### Computed maximum atomic spin moment and lattice parameter b in crystals of space group P2/m that contain selenium

For this exercise I calculated the maximum atomic spin moment and lattice parameter b of 8 crystals of space group P2/m that contain selenium with PBE+D3(BJ), running VASP 6.6.1, and collected the results in the table below.

| crystal | max. spin moment of an atom (μB) | b (Å) |
|---|---|---|
| VInSe4 | 0.58 | 3.49 |
| VSbSe4 | 0.79 | 3.60 |
| VAsTe2Se2 | 1.04 | 3.54 |
| VPTe2Se2 | 1.10 | 3.43 |
| VBiTe2Se2 | 1.14 | 3.73 |
| VSbTe2Se2 | 1.24 | 3.66 |
| LaVSe4 | 1.47 | 3.97 |
| VPt3Se8 | 1.50 | 3.69 |

The largest maximum atomic spin moment in the table belongs to VPt3Se8 (1.50 μB), the smallest to VInSe4 (0.58 μB). On the whole, maximum atomic spin moment rises with lattice parameter b in this table, though not in every case.

Compare VSbSe4 with VPTe2Se2: with lattice parameter b values of 3.60 Å and 3.43 Å, the lattice parameter b of VSbSe4 is larger. Its maximum atomic spin moment, however, is smaller, at 0.79 μB against 1.10 μB. The series VPTe2Se2 1.10 μB, VAsTe2Se2 1.04 μB, VSbTe2Se2 1.24 μB, VBiTe2Se2 1.14 μB replaces one element by the next ones down its group. The maximum atomic spin moment does not rise or fall consistently along it.